The maximum shift of a host atom, defect formation energy and outward shift of the neighbours of point defects in crystals that contain tantalum from calculation

I calculated the maximum shift of a host atom, defect formation energy and outward shift of the neighbours of 10 point defects in crystals that contain tantalum with SevenNet-l3i5, using SevenNet, and collect the results in the table below.

| crystal | crystal structure | defect | max. shift of a host atom (Å) | defect formation energy (eV) | mean outward shift of neighbours (Å) |
|---|---|---|---|---|---|
| ScTaO4 | Cmmm | Ta-on-Sc antisite, cell of 24 atoms | 0.13 | 3.54 | −0.105 |
| TaNbW2 | Pmmm | Ta vacancy, cell of 31 atoms | 0.13 | 2.62 | −0.101 |
| TaW3Si7Ge | Cm | W vacancy (site 2 of 3), cell of 35 atoms | 0.05 | 2.97 | −0.015 |
| Ta3Sb | Pm-3n | Ta vacancy, cell of 31 atoms | 0.14 | 0.83 | −0.007 |
| Sr2TaAlO6 | Fm-3m | Sr vacancy, cell of 39 atoms | 0.08 | 8.02 | 0.070 |
| TaNbC | P3m1 | Nb vacancy, cell of 26 atoms | 0.09 | 4.17 | 0.092 |
| TaMo3N4 | P-6m2 | Mo vacancy (site 1 of 2), cell of 31 atoms | 0.16 | 1.02 | 0.107 |
| TaNO | P2_1/c | O vacancy, cell of 23 atoms | 0.17 | 5.59 | 0.117 |
| Hf2TaC3 | I4/mmm | Ta vacancy, cell of 29 atoms | 0.16 | 5.76 | 0.144 |
| TiTaC2 | Pmm2 | Ta vacancy, cell of 31 atoms | 0.17 | 4.39 | 0.154 |

Crystals with a larger outward shift of the neighbours tend to have a larger maximum shift of a host atom as well, although the trend is not strict. The trend breaks down for the Sr vacancy in Sr2TaAlO6 relative to the Ta-on-Sc antisite in ScTaO4. Its outward shift of the neighbours is larger, at 0.070 Å against −0.105 Å, but its maximum shift of a host atom is smaller, at 0.08 Å against 0.13 Å. All defects are neutral, and their energies refer to atoms exchanged with the pure elements.